**Point defects in crystals that contain zinc: maximum shift of a host atom, outward shift of the neighbours and gap between filled and empty levels**

For 19 point defects in crystals that contain zinc, the maximum shift of a host atom, outward shift of the neighbours and gap between filled and empty levels were calculated with PBEsol, using the unnamed code, and are given below.

| crystal | crystal structure | defect | max. shift of a host atom (Å) | mean outward shift of neighbours (Å) | gap between filled and empty levels (eV) |
|---|---|---|---|---|---|
| SrZnCdAs2 | P3m1 | Zn-on-As antisite (next to 3 Cd and 1 Zn), cell of 45 atoms | 0.069 | -0.06 | 0.00 |
| Mg2ZnO3 | P-3m1 | Zn vacancy, cell of 23 atoms | 0.097 | 0.08 | 0.00 |
| ScZn3GaO6 | R3m | O vacancy (site 1 of 6), cell of 32 atoms | 0.133 | -0.13 | 1.94 |
| ZnSnP2 | I-42d | Zn-on-Sn antisite, cell of 32 atoms | 0.142 | -0.14 | 0.00 |
| MgZnO2 | R-3m | O vacancy, cell of 63 atoms | 0.202 | -0.05 | 1.83 |
| Zn6TeSeS4 | P3m1 | Zn vacancy (site 3 of 6), cell of 35 atoms | 0.225 | -0.05 | 0.00 |
| ZnO | P4_2/mnm | O vacancy, +3% biaxial strain in the (001) plane, cell of 31 atoms | 0.233 | -0.15 | 1.56 |
| ZnCd2Hg3Te3S3 | Cm | Te-on-Hg antisite (site 2 of 2), cell of 36 atoms | 0.237 | 0.10 | 0.00 |
| ZnCdSn2As4 | I-4 | Sn-on-As antisite, cell of 40 atoms | 0.247 | 0.13 | 0.00 |
| ZnSnAsP | Cc | P-on-Sn antisite, cell of 32 atoms | 0.257 | -0.19 | 0.00 |
| Sc3Zn2InO8 | Cm | Zn vacancy (site 1 of 2), cell of 27 atoms | 0.302 | 0.24 | 0.00 |
| ZnCd2TeSe2 | Cm | Cd vacancy (site 4 of 4), cell of 35 atoms | 0.316 | -0.25 | 0.00 |
| ZnGeSb2 | I-42d | Zn vacancy, cell of 31 atoms | 0.356 | -0.34 | 0.00 |
| Sc2Zn2GaInO8 | Cm | Sc vacancy (site 1 of 2), cell of 27 atoms | 0.405 | 0.16 | 0.00 |
| MgZn4Te5 | R3m | Te vacancy (site 3 of 5), cell of 29 atoms | 0.537 | -0.38 | 1.25 |
| Ti2ZnCdO6 | R3 | O vacancy (3-fold site), cell of 39 atoms | 0.625 | -0.08 | 1.39 |
| ZnCr2Se2O2 | Cm | Se vacancy (site 1 of 3), cell of 27 atoms | 0.767 | 0.20 | 0.05 |
| Zn2CdHg3Se3S3 | P31m | Hg-on-Se antisite, cell of 36 atoms | 0.959 | 0.06 | 0.11 |
| Zn3Hg2Se5 | R3m | Se-on-Hg antisite (site 2 of 2), cell of 30 atoms | 1.246 | -0.01 | 0.49 |

Within this table, no clear connection was found between the maximum shift of a host atom of a crystal and its gap between filled and empty levels.